The table lists change in volume per atom and distance to the site's neighbours for 11 zinc-doped crystals. We compute all values with MACE-MPA-0 in MACE 0.3.16.

| crystal | crystal structure | defect | change in volume (%) | mean distance to neighbours (Å) |
|---|---|---|---|---|
| Sc2Al | P6_3/mmc | Zn-doped, cell of 36 atoms | -0.28 | 3.08 |
| Li4La2InTl | R-3m | Zn-doped, cell of 32 atoms | 0.00 | 3.05 |
| HfTi3Si8 | Amm2 | Zn-doped, cell of 36 atoms | 0.07 | 2.80 |
| Pd2Si | P-62m | Zn-doped, cell of 27 atoms | 0.57 | 2.56 |
| LiCl | R-3m | Zn-doped, +1% biaxial strain in the (111) plane, cell of 32 atoms | -1.81 | 2.52 |
| AlAs | wurtzite | Zn-doped, cell of 36 atoms | 0.85 | 2.49 |
| AlGaInAs3 | Pmm2 | Zn-doped, cell of 24 atoms | -1.42 | 2.49 |
| AlInP2 | I-4m2 | Zn-doped, cell of 32 atoms | -0.03 | 2.45 |
| Al5In2P7 | R3m | Zn-doped, cell of 42 atoms | 0.12 | 2.43 |
| Cu2GeS3 | Imm2 | Zn-doped, cell of 30 atoms | 1.24 | 2.36 |
| InAlN2 | P3m1 | Zn-doped, cell of 32 atoms | -2.14 | 2.04 |

Comparing the change in volume per atom with the distance to the site's neighbours across the table reveals no clear pattern. Zn-doped Sc2Al has the largest distance to the site's neighbours in the table, at 3.08 Å, and Zn-doped InAlN2 the smallest, at 2.04 Å.